## Computed density and lattice parameter a for crystals with the rock-salt structure

For 9 crystals with the rock-salt structure I calculated density and lattice parameter a with PBE+D4. The runs were done in VASP, and the results are in the table. Note on the mass column: it is determined by the formula and involves no calculation.

| crystal | density (g/cm³) | a (Å) | mean atomic mass (u) |
|---|---|---|---|
| HgTe | 9.9 | 6.041 | 164.1 |
| PbS | 7.6 | 5.938 | 119.6 |
| PtSe | 12.7 | 5.228 | 137.0 |
| SrO | 5.0 | 5.170 | 51.8 |
| EuO | 8.9 | 5.010 | 84.0 |
| MnO | 5.5 | 4.397 | 35.5 |
| GaN | 7.4 | 4.225 | 41.9 |
| CoO | 6.7 | 4.213 | 37.5 |
| LiH | 0.9 | 3.953 | 4.0 |

Crystals with a higher mean atomic mass tend to have a higher density as well, though not without exceptions. Compare SrO with CoO: mean atomic mass 51.8 u against 37.5 u, so SrO has the higher mean atomic mass. Its density, 5.0 g/cm³, is still lower than the 6.7 g/cm³ of CoO. SrO is less dense than CoO because its atoms take up more room, 17.28 Å³ against 9.35 Å³. Its atoms are heavier, but density is mean atomic mass over volume per atom, and here the volume ratio is the bigger factor. Of all entries, PtSe has the highest density, at 12.7 g/cm³. LiH has the lowest, at 0.9 g/cm³.